Maximum shift of a host atom, defect formation energy and outward shift of the neighbours of point defects in crystals that contain nitrogen

Here we compare 8 point defects in crystals that contain nitrogen by their maximum shift of a host atom, defect formation energy and outward shift of the neighbours. Every value comes from a PBEsol calculation in VASP.

```
crystal,crystal structure,defect,max. shift of a host atom (Å),defect formation energy (eV),mean outward shift of neighbours (Å)
Si5GeN8,Cc,"Si vacancy (site 4 of 5), cell of 27 atoms",0.30,11.87,0.13
TaNbN2,P-6m2,"Nb vacancy, cell of 35 atoms",0.16,3.89,0.10
TaNb2CN2,Immm,"Nb vacancy, cell of 29 atoms",0.12,1.44,0.01
GaAlN2,R-3m,"Al vacancy, cell of 31 atoms",0.11,7.40,0.10
Sc3AlN4,R-3m,"Sc vacancy (site 1 of 2), cell of 31 atoms",0.11,9.55,0.10
ZrMoN2,P-6m2,"Zr-on-Mo antisite, cell of 36 atoms",0.07,-2.70,0.07
TaNb3N4,P-6m2,"N vacancy (next to 4 Nb and 2 Ta), cell of 23 atoms",0.02,4.85,0.01
TaNbVN3,P3m1,"N vacancy (next to 3 Nb and 3 Ta), cell of 23 atoms",0.02,4.75,0.01
```

Where the maximum shift of a host atom is larger, the outward shift of the neighbours tends to be larger too. With a maximum shift of a host atom of 0.12 Å, the Nb vacancy in TaNb2CN2 outranks the Zr-on-Mo antisite in ZrMoN2 at 0.07 Å. Its outward shift of the neighbours, however, comes out smaller: 0.01 Å for the Nb vacancy in TaNb2CN2 against 0.07 Å for the Zr-on-Mo antisite in ZrMoN2. The defect energies apply to neutral defects and count atoms as exchanged with the pure elements.